Density and formation energy of crystals of three elements

For 16 crystals of three elements, the table gives density and formation energy as calculated with PBEsol in GPAW 26.7.0.

```
crystal           structure  density (g/cm³)  formation energy (eV/atom)
LuYAu6                 R-3m            15.63                     -0.6696
Nb2PtRu              P4/mmm            12.79                     -0.3994
ZrTaN2               P4/mmm            11.28                     -1.5024
PdPt3Si4                 Pm            11.23                     -0.6951
Ta2Si3Ge               Amm2             9.68                     -0.4350
SiPbO3     cubic perovskite             9.20                     -1.8839
Cu3SbTe4              Pm-3m             7.49                      0.2132
WMoB8                  C2/m             7.23                     -0.1867
GeSnO4                 Pmmm             6.51                     -1.6854
Y4InN5                 Immm             6.45                     -1.4539
Ti2Ga6C               Fm-3m             6.40                      0.2287
PdReS4                 Imma             6.09                     -0.2484
ZrTiC2               P4/mmm             5.94                     -0.8354
MgZn3O4                P3m1             4.99                     -1.7607
La2Mg5Cd3              C222             4.83                     -0.0930
Na2MgPb            P6_3/mmc             4.09                     -0.1667
```

Of the crystals in the table, LuYAu6 has the highest density, 15.63 g/cm³, and Na2MgPb the lowest density, 4.09 g/cm³. Comparing the density with the formation energy row by row gives no clear pattern.

A clear contrast appears between GeSnO4 and Ti2Ga6C: nearly equal in density (6.51 g/cm³, 6.40 g/cm³), they differ in formation energy (-1.6854 eV/atom, 0.2287 eV/atom). Taking the 3 crystals that contain magnesium as one group, their mean density is 4.64 g/cm³, against 8.92 g/cm³ for the rest.